### Crystals that contain selenium, band gaps

Computed with GLLB-SC (GPAW 26.7.0): band gaps for 17 crystals that contain selenium. Geometries come from an earlier relaxation with PBEsol. The mean atomic mass needs no calculation, just the formula.

| crystal | band gap (eV) | mean atomic mass (u) |
|---|---|---|
| MgSe (rock salt) | 3.9 | 51.6 |
| MgZn2SeS2 (Imm2) | 3.8 | 49.7 |
| Zn5SeS4 (Cm) | 3.3 | 53.4 |
| Mg3Zn5SeS7 (P3m1) | 3.1 | 44.0 |
| ZrHfSe2S2 (C2) | 3.0 | 82.0 |
| Si3SnSe8 (P-4) | 2.8 | 69.6 |
| CdPbSe2 (P3m1) | 1.9 | 119.4 |
| Cd6SeS5 (P3m1) | 1.9 | 76.1 |
| Ga2CdSe4 (Aem2) | 1.9 | 81.1 |
| KSe (P-62m) | 1.8 | 59.0 |
| ZrHfSe4 (P2_1/m) | 1.7 | 97.6 |
| Mg2Zn2Te3Se (Pm) | 1.6 | 80.1 |
| GePbSeS (Pmc2_1) | 1.5 | 97.7 |
| OsSe2 (Pnnm) | 1.0 | 116.1 |
| Cd6HgPbSe8 (Pm) | 0.9 | 107.1 |
| NaTlSb2Se4 (C2/m) | 0.7 | 98.3 |
| SnPb2TeSe2 (I4mm) | 0.5 | 136.4 |

The mean atomic mass and the band gap tend to move in opposite directions: higher mean atomic mass, smaller band gap. ZrHfSe2S2 breaks the pattern relative to KSe, with a higher mean atomic mass (82.0 u vs 59.0 u) but a larger band gap (3.0 eV vs 1.8 eV). Split the table: the 4 crystals that contain magnesium average 3.1 eV in band gap, the others 1.8 eV.

Not all of these crystals are known to be makeable, and some exist only as calculations. These results don't settle that.